Volumes per atom of crystals of space group R-3m that contain silicon

The rows hold 8 crystals of space group R-3m that contain silicon. Their volumes per atom are calculated values, obtained with PBE in VASP. Mean atomic mass comes from the formula alone, not from the calculations.

| crystal | mean atomic mass (u) | volume per atom (Å³) |
|---|---|---|
| Dy4Ni9Si5 | 73.3 | 14.5 |
| FeRuSi4 | 44.9 | 14.0 |
| TiSi | 38.0 | 15.1 |
| Si3C | 24.1 | 14.9 |
| CoNi4Si10 | 38.3 | 13.3 |
| PdRuSi4 | 53.3 | 15.7 |
| CoPdIr2Si8 | 64.5 | 15.1 |
| CoNiSi4 | 38.3 | 13.0 |

No crystal in the table exceeds PdRuSi4 in volume per atom, at 15.7 Å³. None falls below CoNiSi4, at 13.0 Å³. Here the volume per atom of a crystal does not help to predict its mean atomic mass. The crystals that contain nickel, 3 of them, have a mean volume per atom of 13.6 Å³. For those that do not, it is 15.0 Å³.